The table lists formation energy, band gap and lattice parameter a for 10 crystals with the zinc-blende structure. All values were calculated with r2SCAN in VASP 6.6.1.

```
crystal  formation energy (eV/atom)  band gap (eV)  a (Å)
CuSe                          −0.19           0.00   5.44
PtS                           −0.03           0.00   5.37
ZnN                            0.49           0.00   4.53
WP                             0.56           0.00   5.39
CuI                           −0.33           1.68   6.02
ScN                           −1.87           2.81   4.89
BaS                           −2.14           3.07   7.04
MgSe                          −1.47           3.34   5.94
BN                            −1.36           4.98   3.61
BeO                           −3.01           7.77   3.80
```

At 7.04 Å, BaS has the largest lattice parameter a in the table. At the other end stands BN, with 3.61 Å. Sorting the table by the band gap does not bring the lattice parameters a into any clear order. In the table, 3 crystals contain nitrogen. Their mean lattice parameter a is 4.34 Å, against 5.57 Å for the rest.